## Mean nearest-neighbour distance and density of states near the Fermi level of crystals that contain zirconium

We look at the mean nearest-neighbour distance and density of states near the Fermi level of 19 crystals that contain zirconium. The numbers are calculated, not measured. The method is LDA, and the program is SIESTA.

\begin{tabular}{lrr}
\hline
crystal & mean nearest-neighbour distance (Å) & DOS within 0.2 eV of the Fermi level (states/eV per atom) \\
\hline
Zr3Au (Pm-3n) & 2.783 & 1.04 \\
ZrWC2 (Pmm2) & 2.200 & 0.74 \\
Zr3O (P6\_322) & 2.238 & 0.69 \\
Zr2HfWSi4 (Pm) & 2.528 & 0.49 \\
ZrSnTe4 (P2/m) & 2.881 & 0.48 \\
ZrTa3Si4 (Pmm2) & 2.597 & 0.43 \\
ZrTiN2 (R3m) & 1.997 & 0.40 \\
Sc2ZrAs2S2 (Pmmm) & 2.571 & 0.39 \\
ZrHfTi2N4 (Pmmm) & 2.172 & 0.39 \\
ZrHf2Ti2N5 (Imm2) & 2.171 & 0.36 \\
ZrTi2N3 (P-3m1) & 2.133 & 0.34 \\
ZrTi2MoC4 (C2/m) & 2.151 & 0.33 \\
ZrN (rock salt) & 2.266 & 0.32 \\
ZrHfN2 (Pmmn) & 2.228 & 0.29 \\
ZrTi2VC4 (C2/m) & 2.124 & 0.28 \\
Zr2Pb2Te3Se3 (Amm2) & 2.773 & 0.26 \\
ZrHfTe2Se2 (Pm) & 2.712 & 0.21 \\
ZrPt3 (Cu3Au type) & 2.809 & 0.16 \\
ZrSe (WC type) & 2.717 & 0.10 \\
\hline
\end{tabular}

The range of the density of states near the Fermi level runs from 0.10 states/eV per atom for ZrSe to 1.04 states/eV per atom for Zr3Au. Compare the density of states near the Fermi level with the mean nearest-neighbour distance. No clear pattern connects the two in this table.